**Calculated bulk modulus and effective hole mass for crystals that contain zinc**

Listed here are 9 crystals that contain zinc and their bulk modulus and effective hole mass, each value calculated by VASP with PBEsol. Some of these crystals exist only on paper, and calculations of this kind do not show which ones can be made.

```
crystal              bulk modulus (GPa)  hole mass (mₑ)
Zn3BeSeS3 (R3m)                    79.1           0.373
MgZn2CdSe2S2 (P2)                  62.3           0.350
Zn4TeSeS2 (P3m1)                   65.7           0.254
Zn5SeS4 (R3m)                      75.5           0.389
Sc3Zn2GaO8 (R-3m)                 165.2           1.437
Mg2ZnCdSe2S2 (Cmm2)                57.8           0.413
Mg4ZnO5 (C2/m)                    165.6           1.211
ZnCdSeS (R3m)                      60.6           0.239
Rb2MgZnF6 (P4/mmm)                 76.4           1.171
```

Of all entries, Sc3Zn2GaO8 has the largest effective hole mass, 1.437 mₑ, and ZnCdSeS the smallest effective hole mass, 0.239 mₑ. Crystals with a higher bulk modulus mostly have a larger effective hole mass, with some exceptions.

Compare Zn4TeSeS2 and Mg2ZnCdSe2S2. Zn4TeSeS2 has a higher bulk modulus (65.7 GPa vs 57.8 GPa), but its effective hole mass is smaller: 0.254 mₑ vs 0.413 mₑ. Crystals that contain sulfur (6 of them) average 0.336 mₑ in effective hole mass. The others average 1.273 mₑ. Similar bulk modulus, different effective hole mass: Zn5SeS4 at 75.5 GPa and 0.389 mₑ, Rb2MgZnF6 at 76.4 GPa and 1.171 mₑ.